This entry gives band gaps for 7 crystals that contain lithium. The values come from r2SCANh calculations in VASP 6.6.1. Before these calculations, all structures had been relaxed with PBEsol. Unlike the other columns, the mean atomic mass is derived from the formula.

| crystal | structure | band gap (eV) | mean atomic mass (u) |
|---|---|---|---|
| NaLi3Br4 | Pm-3m | 6.3 | 45 |
| BaCaLi2As2 | P-3m1 | 1.4 | 57 |
| BaCaLi2Bi2 | P-3m1 | 0.9 | 102 |
| NaLiMn2Cl6 | R3 | 4.7 | 35 |
| KLiS | P6_3/mmc | 4.1 | 26 |
| LiPb2BiO6 | R3 | 1.5 | 73 |
| BaCaLi2Sb2 | P-3m1 | 1.0 | 72 |

Band gap ranges from 0.9 eV for BaCaLi2Bi2 to 6.3 eV for NaLi3Br4. Band gap and mean atomic mass tend to move in opposite directions. Where the band gap is larger, the mean atomic mass is mostly lower. An example that breaks the trend is NaLi3Br4, whose band gap of 6.3 eV is larger than the 4.1 eV of KLiS, but whose mean atomic mass of 45 u is higher than the 26 u of KLiS.